# Calculated longitudinal speed of sound, mean nearest-neighbour distance and elastic constant C12 of crystals that contain selenium

We consider 8 crystals that contain selenium. Their longitudinal speed of sound, mean nearest-neighbour distance and elastic constant C12 were calculated at the PET-OMAD-S level with UPET and are listed in the table.

| crystal | structure | longitudinal speed of sound (km/s) | mean nearest-neighbour distance (Å) | C12 (GPa) |
|---|---|---|---|---|
| Hg4TeSe2S | P3m1 | 2.85 | 2.63 | 41.5 |
| RuSe2 | Pa-3 | 5.79 | 2.46 | 58.9 |
| Hg5TeSe4 | I-4m2 | 2.82 | 2.68 | 29.5 |
| BeCdSeS | P3m1 | 4.57 | 2.26 | 45.0 |
| Zn3Te2Se | P3m1 | 3.90 | 2.53 | 35.9 |
| Zn3BeSeS3 | P3m1 | 5.43 | 2.25 | 55.0 |
| BeHg3SeS3 | R3m | 3.32 | 2.37 | 45.3 |
| Cu2Ag2TeSe | P4mm | 3.15 | 2.66 | 53.2 |

A higher longitudinal speed of sound is mostly accompanied by a smaller mean nearest-neighbour distance in this set, though not in every case. RuSe2 runs against this trend. Its longitudinal speed of sound is higher than that of BeCdSeS (5.79 km/s against 4.57 km/s), yet its mean nearest-neighbour distance is larger (2.46 Å against 2.26 Å). The values of the mean nearest-neighbour distance span a range between Zn3BeSeS3, at 2.25 Å, and Hg5TeSe4, at 2.68 Å.